# Calculated Young's modulus, elastic constant C44 and Poisson's ratio for crystals that contain rhodium

For 12 crystals that contain rhodium, the table gives the Young's modulus, elastic constant C44 and Poisson's ratio as calculated with MACE-MPA-0 using MACE 0.3.16.

| crystal | Young's modulus (GPa) | C44 (GPa) | Poisson's ratio |
|---|---|---|---|
| RhPb (P6/mmm) | 107.32 | 34 | 0.3382 |
| Fe5CuRh4 (P4/m) | 131.12 | 109 | 0.3821 |
| Co2RhRu (P4/mmm) | 316.01 | 159 | 0.2728 |
| Sr3Rh2O7 (I4/mmm) | 136.13 | 47 | 0.3167 |
| VCd2Rh (Heusler) | 86.98 | 85 | 0.3529 |
| V7Rh (Im-3m) | 161.94 | 51 | 0.3660 |
| Rh2O3 (R-3c) | 221.58 | 102 | 0.3283 |
| InRh (CsCl type) | 126.47 | 75 | 0.3520 |
| Al6Ni5Rh (P4/mmm) | 201.74 | 113 | 0.3086 |
| NiPtRh6 (P-6m2) | 257.43 | 72 | 0.3269 |
| CuRh (WC type) | 194.86 | 58 | 0.3266 |
| CoRhRu (P3m1) | 368.42 | 127 | 0.2687 |

Crystals with a higher Young's modulus tend to have a lower Poisson's ratio, though not in every case. One exception is V7Rh. It has a higher Young's modulus than RhPb, 161.94 GPa against 107.32 GPa, but a higher Poisson's ratio, 0.3660 against 0.3382. Of the crystals listed, CoRhRu has the highest Young's modulus, at 368.42 GPa, and VCd2Rh the lowest, at 86.98 GPa.